# The bulk modulus and basal-plane thermal expansion coefficient at 300 K of crystals of space group P6/mmm

We calculate the bulk modulus and basal-plane thermal expansion coefficient at 300 K of 11 crystals of space group P6/mmm with PET-OMAD-S in UPET 0.3.1, and the following table reports the results.

| crystal | bulk modulus (GPa) | basal-plane thermal expansion coefficient at 300 K (×10⁻⁶/K) |
|---|---|---|
| VB2 | 282.83 | 3.83 |
| MgB2 | 152.66 | 5.25 |
| InNi | 115.51 | 6.63 |
| Ti | 101.91 | 7.17 |
| AlB2 | 185.12 | 7.98 |
| YB2 | 153.87 | 8.02 |
| CaPt5 | 185.86 | 9.90 |
| YZn5 | 88.17 | 22.21 |
| SrGa2 | 39.71 | 25.81 |
| SrZn5 | 63.04 | 26.24 |
| CaZn5 | 70.11 | 30.96 |

As a rule, though not without exception, the crystals with the higher bulk modulus show the smaller basal-plane thermal expansion coefficient at 300 K. CaPt5 and InNi depart from the trend. With a bulk modulus of 185.86 GPa, CaPt5 exceeds InNi (115.51 GPa), yet the basal-plane thermal expansion coefficient at 300 K of CaPt5, 9.90 ×10⁻⁶/K, is larger than that of InNi, 6.63 ×10⁻⁶/K.